# Crystals that contain copper, calculated Young's modulus, elastic constant C13 and Debye temperature

The table below lists the Young's modulus, elastic constant C13 and Debye temperature of 13 crystals that contain copper, calculated with PET-OMat-S in UPET 0.3.1. Unlike the other columns, the mean atomic mass followed directly from the formula.

| crystal | structure | Young's modulus (GPa) | C13 (GPa) | mean atomic mass (u) | elastic Debye temperature (K) |
|---|---|---|---|---|---|
| TiCdCu2Te4 | I-42m | 33.56 | 42.0 | 100 | 160 |
| In4NiCu | I422 | 41.32 | 59.7 | 97 | 167 |
| InCuTe2 | R-3m | 50.81 | 45.5 | 108 | 185 |
| CuInS2 | P-4m2 | 67.36 | 54.3 | 61 | 280 |
| ZrCuPb | P6_3/mmc | 120.41 | 69.4 | 121 | 264 |
| Al2Ni2Cu3 | R3m | 133.73 | 88.5 | 52 | 388 |
| ZnFeCuMo | P4mm | 155.51 | 132.6 | 70 | 364 |
| Ti2NiCu | P4/nmm | 164.69 | 99.8 | 54 | 432 |
| AlCu3Pt4 | I4/mmm | 167.54 | 172.2 | 125 | 284 |
| Fe2Co3Cu3 | P-4m2 | 181.81 | 139.4 | 60 | 417 |
| Co2Cu | CdI2 type | 203.05 | 93.5 | 60 | 438 |
| CoNi2Cu2Rh | P3m1 | 207.59 | 103.9 | 68 | 422 |
| Cu2Ir | CdI2 type | 218.90 | 114.5 | 106 | 350 |

The highest elastic constant C13 in the table was found for AlCu3Pt4, at 172.2 GPa. The lowest elastic constant C13 was that of TiCdCu2Te4, at 42.0 GPa. In most cases, the crystals with the higher Young's modulus also showed the higher elastic constant C13. An exception to this was found in Co2Cu compared with ZnFeCuMo: 203.05 GPa against 155.51 GPa for the Young's modulus, which is higher for Co2Cu, but 93.5 GPa against 132.6 GPa for the elastic constant C13, which is lower for Co2Cu. With almost equal Young's moduli (164.69 GPa and 167.54 GPa), Ti2NiCu and AlCu3Pt4 still came out with clearly different elastic constants C13, 99.8 GPa and 172.2 GPa. The 3 crystals that contain indium had a mean elastic constant C13 of 53.2 GPa, the others one of 105.6 GPa.